## Computed bulk modulus, volume per atom, formation energy and Young's modulus for crystals that contain zirconium

The table below collects the bulk modulus, volume per atom, formation energy and Young's modulus for 12 crystals that contain zirconium, computed with SevenNet-l3i5 in SevenNet 0.13.0.

| crystal | structure | bulk modulus (GPa) | volume per atom (Å³) | formation energy (eV/atom) | Young's modulus (GPa) |
|---|---|---|---|---|---|
| Sr2ZrTiO6 | Amm2 | 124.9 | 13.831 | -3.159 | 101.3 |
| Zr2HfSnO8 | P-1 | 196.3 | 13.005 | -2.927 | 223.3 |
| ZrSi2SnO8 | Immm | 228.4 | 10.424 | -2.377 | 299.8 |
| Zr7P4O8 | P-1 | 113.2 | 16.293 | -2.298 | 113.6 |
| ZrTi4N5 | Immm | 280.8 | 10.160 | -1.717 | 362.2 |
| CaLi2ZrS4 | Pc | 51.6 | 19.904 | -1.588 | 54.9 |
| Zr2HfCN2 | Immm | 231.2 | 12.404 | -1.509 | 328.3 |
| LiZr4CuS8 | F-43m | 74.5 | 20.871 | -1.427 | 51.7 |
| ZrHf3N2 | Imma | 176.4 | 15.758 | -1.272 | 156.5 |
| Zr3WMo2N6 | P3m1 | 277.8 | 11.331 | -0.806 | 263.5 |
| ZrHfTi2Si4 | Pm | 146.0 | 16.373 | -0.806 | 194.9 |
| MgZrZnRu | F-43m | 104.9 | 17.083 | -0.264 | 52.1 |

Nothing in the table has a volume per atom above that of LiZr4CuS8, 20.871 Å³, or below that of ZrTi4N5, 10.160 Å³. Broadly, crystals with a larger volume per atom have a lower bulk modulus, though not every pair follows this. Not every pair fits. With 12.404 Å³, Zr2HfCN2 has a larger volume per atom than ZrSi2SnO8 (10.424 Å³), and still its bulk modulus of 231.2 GPa is higher than that of ZrSi2SnO8, 228.4 GPa. Averaging the volume per atom over the 4 crystals that contain nitrogen gives 12.413 Å³. Over the others it gives 15.973 Å³.